Here we present density of states near the Fermi level and volume per atom for 18 crystals that contain oxygen, all calculated with optB88-vdW in VASP.

<table>
<tr><th>crystal</th><th>DOS within 0.2 eV of the Fermi level (states/eV per atom)</th><th>volume per atom (Å³)</th></tr>
<tr><td>Ca3GaO (Pm-3m)</td><td>0.746</td><td>21.55</td></tr>
<tr><td>Y6Al2O (Fm-3m)</td><td>0.850</td><td>24.03</td></tr>
<tr><td>IrO2 (rutile)</td><td>0.515</td><td>10.95</td></tr>
<tr><td>Sr2MnCoO6 (Fm-3m)</td><td>0.764</td><td>11.13</td></tr>
<tr><td>SrNiO2 (P4/mmm)</td><td>0.643</td><td>12.99</td></tr>
<tr><td>SnSO (P4/nmm)</td><td>0.508</td><td>16.31</td></tr>
<tr><td>Cu2O (antifluorite)</td><td>1.421</td><td>11.42</td></tr>
<tr><td>Ba2TiNbO6 (P4/mmm)</td><td>0.217</td><td>13.52</td></tr>
<tr><td>LaTiO3 (cubic perovskite)</td><td>0.433</td><td>12.29</td></tr>
<tr><td>CdO (rock salt)</td><td>0.261</td><td>13.48</td></tr>
<tr><td>MgCu3O4 (P4/mmm)</td><td>0.614</td><td>9.49</td></tr>
<tr><td>SrCuO2 (P4/mmm)</td><td>0.186</td><td>13.42</td></tr>
<tr><td>CoNiO2 (R-3m)</td><td>0.412</td><td>9.67</td></tr>
<tr><td>Ba3GaO (Pm-3m)</td><td>0.956</td><td>31.64</td></tr>
<tr><td>CuBiO2 (P4mm)</td><td>0.198</td><td>14.56</td></tr>
<tr><td>CoNiO3 (R-3)</td><td>0.424</td><td>8.88</td></tr>
<tr><td>IrWO4 (Cmmm)</td><td>0.295</td><td>11.30</td></tr>
<tr><td>MgCo3O4 (P4/mmm)</td><td>1.514</td><td>9.27</td></tr>
</table>

Among these crystals, MgCo3O4 has the highest density of states near the Fermi level (1.514 states/eV per atom) and SrCuO2 the lowest (0.186 states/eV per atom). In this table, the density of states near the Fermi level and the volume per atom show no clear relation.